The minimum optical phonon frequency, elastic constant C11, bulk modulus and mean nearest-neighbour distance of crystals that contain tin

Calculations with PET-OMat-S in UPET 0.3.1 give the minimum optical phonon frequency, elastic constant C11, bulk modulus and mean nearest-neighbour distance of the 6 crystals that contain tin listed in the table below.

```
crystal     structure  min. optical phonon at Γ (cm⁻¹)  C11 (GPa)  bulk modulus (GPa)  mean nearest-neighbour distance (Å)
Mg3Sn        P6_3/mmc                            74.90      64.14                41.6                                 3.17
NiAuSn2          P3m1                            38.39     114.46                89.2                                 2.64
Co2Pt2SnSb        R3m                            36.50     136.76               118.4                                 2.63
InCu9Sn2        P-6m2                            27.46      86.79                85.6                                 2.58
Ti2SnBrN3      P4/mmm                            60.02     329.02               146.9                                 2.24
Si4Ge2SnC3      I-4m2                            90.03     176.26               113.8                                 2.08
```

The elastic constant C11 tends to follow the bulk modulus. Crystals whose bulk modulus is higher mostly show a higher elastic constant C11, though not in every case. Compare Co2Pt2SnSb with Si4Ge2SnC3. The bulk modulus is 118.4 GPa for Co2Pt2SnSb and 113.8 GPa for Si4Ge2SnC3, so that of Co2Pt2SnSb is higher. Even so, the elastic constant C11 of Co2Pt2SnSb, 136.76 GPa, is lower than that of Si4Ge2SnC3, 176.26 GPa. The elastic constant C11 spans a range from 64.14 GPa for Mg3Sn up to 329.02 GPa for Ti2SnBrN3.